# The band gaps of crystals that contain oxygen

The 10 crystals that contain oxygen in the table below are compared by their band gaps, which were computed with GPAW at the r2SCAN level. The geometries were not relaxed as part of these calculations, but had been relaxed beforehand with PBE. It should be said that the mean atomic mass does not come from the calculations but simply from the formula of each crystal.

| crystal | structure | band gap (eV) | mean atomic mass (u) |
|---|---|---|---|
| Li2TaVO6 | P4/m | 1.09 | 34.18 |
| ScFeO3 | R32 | 1.21 | 29.76 |
| HfGeO4 | P-4m2 | 1.40 | 52.52 |
| TaNbO5 | P2_1/m | 2.30 | 50.55 |
| BaSrMnSnO6 | P3m1 | 2.65 | 49.46 |
| LuVO4 | I4_1/a | 2.81 | 48.32 |
| TaAlO4 | Pbcn | 3.78 | 45.32 |
| SrBiClO2 | Cmcm | 3.81 | 72.81 |
| LaLuO3 | P3m1 | 4.54 | 72.38 |
| HfO2 | Pca2_1 | 4.87 | 70.16 |

At 4.87 eV, the band gap of HfO2 is the largest in the table, whereas Li2TaVO6 has the smallest band gap, with 1.09 eV. Crystals with a larger band gap tend to have a higher mean atomic mass as well, although this is a general tendency and not a strict rule. One exception can be seen when comparing TaAlO4 with HfGeO4. Although TaAlO4 has the larger band gap (3.78 eV against 1.40 eV), its mean atomic mass of 45.32 u is lower than that of HfGeO4, which is 52.52 u. This is not the only exception, as the values for LuVO4 and TaNbO5 show too: at 2.81 eV, the band gap of LuVO4 is larger than the 2.30 eV of TaNbO5, but the mean atomic mass of LuVO4, 48.32 u, is lower than the 50.55 u of TaNbO5. A useful comparison is between TaAlO4 and SrBiClO2: their band gap is very similar at 3.78 eV and 3.81 eV, while their mean atomic mass is clearly different at 45.32 u and 72.81 u.